**Crystals that contain sulfur: effective electron mass and band gap**

Listed are 6 crystals that contain sulfur and their effective electron mass and band gap. The calculations used LDA and were carried out in ABINIT. The structures come from an earlier relaxation with PBE+D3(BJ).

```
crystal           electron mass (mₑ)  band gap (eV)
PtSnS4 (P-3m1)                  0.39           0.42
PtSnS4 (P2/m)                   0.46           0.60
WS2 (P6_3/mmc)                  0.49           0.81
HfS2 (CdI2 type)                0.53           0.71
WMoS4 (P-6m2)                   0.53           0.73
SiS2 (Ibam)                     0.87           2.38
```

SiS2 has the largest effective electron mass in the table, 0.87 mₑ. The smallest effective electron mass belongs to PtSnS4 (P-3m1), at 0.39 mₑ. The band gap mostly follows the effective electron mass. A larger effective electron mass usually comes with a larger band gap. Not every crystal fits. HfS2 has the larger effective electron mass (0.53 mₑ, against 0.49 mₑ for WS2) but the smaller band gap (0.71 eV, against 0.81 eV).

Band gaps from LDA usually fall short of measured values.